10 crystals of three elements were calculated with PET-OMat-S in UPET 0.3.1. The table gives their mean nearest-neighbour distance, shear modulus and bulk modulus.

```
crystal,mean nearest-neighbour distance (Å),shear modulus (GPa),bulk modulus (GPa)
NaHgCl2 (P4/mmm),2.94,4.9,26.9
Al6GaIn (Immm),2.95,18.8,59.7
AlGa5Sb6 (Pm),2.69,30.0,46.6
InCu2Sb (P-6m2),2.61,30.3,81.3
MgPbS2 (P4/mmm),2.85,34.5,58.6
AuRhSn2 (P-3m1),2.74,34.6,90.4
MgCuO2 (Amm2),2.00,54.0,122.7
Zn6Ni5Au (Pmmm),2.55,55.8,141.9
Sc4Ga3N7 (C2/m),2.11,113.6,186.4
Mo3PC2 (R32),2.26,145.7,282.8
```

The mean nearest-neighbour distance ranges from 2.00 Å for MgCuO2 to 2.95 Å for Al6GaIn. A larger mean nearest-neighbour distance tends to go with a lower shear modulus in this set. Counterexample: MgPbS2, mean nearest-neighbour distance 2.85 Å, shear modulus 34.5 GPa, against AlGa5Sb6, mean nearest-neighbour distance 2.69 Å, shear modulus 30.0 GPa. The mean nearest-neighbour distance is larger for MgPbS2, the shear modulus higher.